The table lists maximum gap near the Fermi level and change in volume per atom for 11 point defects in crystals that contain titanium, calculated with PBEsol in the unnamed plane-wave code.

```
crystal     crystal structure                                          defect  max. gap near the Fermi level (eV)  change in volume (%)
TiSiO4                     P2                       F-doped, cell of 36 atoms                                3.79                 0.983
SrHfTiPbO6               Pmm2                                         4.17% F                                2.65                 0.721
Hf3TiO8                 P-43m                      Sb-doped, cell of 48 atoms                                2.62                 1.300
NaTi2BiO6                  R3                                          25% Nb                                2.47                 1.251
BaTiO3                    R3m                                        11.1% Si                                2.34                 0.553
Hf2TiO6                  C222                                        12.5% Ag                                2.08                -7.192
ZrTi2Pb3O9               Pmm2                       N-doped, cell of 30 atoms                                1.88                -0.052
BaSrTi2O6                 R3m                       V-doped, cell of 40 atoms                                1.45                -1.252
TiO2                     Imma  2.78% N, +3% biaxial strain in the (100) plane                                1.16                 0.357
Ti2Pt2SiGe              P-4m2                      Cu-doped, cell of 48 atoms                                0.90                -0.579
ZrTiO4                 Pmc2_1                       P-doped, cell of 24 atoms                                0.81                -2.309
```

Crystals with a larger maximum gap near the Fermi level mostly have a larger change in volume per atom as well. Compare Hf2TiO6 with 12.5% Ag with TiO2 with 2.78% N. With 2.08 eV, Hf2TiO6 with 12.5% Ag has a larger maximum gap near the Fermi level than TiO2 with 2.78% N (1.16 eV), and still its change in volume per atom of -7.192 % is smaller than that of TiO2 with 2.78% N, which is 0.357 %. Of all entries, F-doped TiSiO4 has the largest maximum gap near the Fermi level (3.79 eV) and P-doped ZrTiO4 the smallest maximum gap near the Fermi level (0.81 eV).